The surface energy and mean nearest-neighbour distance of films that contain nickel

This table gives the surface energy and mean nearest-neighbour distance of 12 films that contain nickel. The figures were calculated, using SevenNet-0 within SevenNet.

\begin{tabular}{lrrrr}
\hline
crystal & crystal structure & film & surface energy (J/m²) & mean nearest-neighbour distance (Å) \\
\hline
NiPt(11-20) & R-3m & 8.0 Å & 2.0 & 2.5387 \\
Hf2NiPtGe2(11-20) & R3m & 4.2 Å & 1.6 & 2.5127 \\
NiBi2(001) & C2/m & 10.9 Å & 0.2 & 2.6632 \\
NiMo(101) & P4/mmm & 6.4 Å & 2.3 & 2.5783 \\
NiTe2(11-20) & CdI2 type & 5.8 Å & 0.4 & 2.4845 \\
CoNiPtRu(110) & P4mm & 3.7 Å & 1.9 & 2.4300 \\
Co2NiPd(110) & Pmmm & 4.2 Å & 1.5 & 2.3958 \\
MnNi(110) & CsCl type & 8.1 Å & 1.5 & 2.4798 \\
MnFeNiPd(110) & P4mm & 7.6 Å & 1.2 & 2.4882 \\
NiRu(10-10) & R-3m & 5.2 Å & 2.4 & 2.4816 \\
SrNi2As2(101) & I4/mmm & 7.7 Å & 0.6 & 2.4400 \\
CeNiAs(11-20) & P6\_3/mmc & 6.1 Å & 1.2 & 2.5236 \\
\hline
\end{tabular}

Of the crystals listed, NiRu(10-10) has the highest surface energy (2.4 J/m²) and NiBi2(001) the lowest (0.2 J/m²). We find no clear pattern linking the mean nearest-neighbour distance to the surface energy in this set.